**Point defects in crystals that contain magnesium compared by substitution energy and maximum atomic spin moment**

For 9 point defects in crystals that contain magnesium we computed the substitution energy and maximum atomic spin moment at the PBEsol level in Quantum ESPRESSO. The results are given in the following table.

| crystal | crystal structure | defect | substitution energy (eV) | max. spin moment of an atom (μB) |
|---|---|---|---|---|
| Mg3Al2O6 | R3m | Ag-doped, cell of 44 atoms | 6.5 | 0.30 |
| Mg3ZnO4 | Pmm2 | N-doped, cell of 32 atoms | 5.5 | 0.36 |
| MgHfTiO5 | C2/m | La-doped, cell of 48 atoms | 4.1 | 0.42 |
| MgZnO2 | P3m1 | Ag-doped, cell of 32 atoms | 3.9 | 0.27 |
| Mg2SiGeN4 | P2_1 | B-doped, cell of 32 atoms | 3.7 | 0.15 |
| MgSiO3 | R-3 | Li-doped, cell of 40 atoms | 3.4 | 0.07 |
| MgZn3O4 | I-42m | Ni-doped, cell of 32 atoms | 2.5 | 1.48 |
| RbMgBO3 | P6_3/mmc | Si-doped, cell of 36 atoms | 1.6 | 0.09 |
| MgMn2O4 | Fddd | Sn-doped, cell of 28 atoms | 1.2 | 3.68 |

The substitution energy is highest for Ag-doped Mg3Al2O6 (6.5 eV) and lowest for Sn-doped MgMn2O4 (1.2 eV). For this set of crystals, knowing the maximum atomic spin moment tells us little about the substitution energy. All defects here are neutral. Their energies assume atoms are exchanged with the pure elements.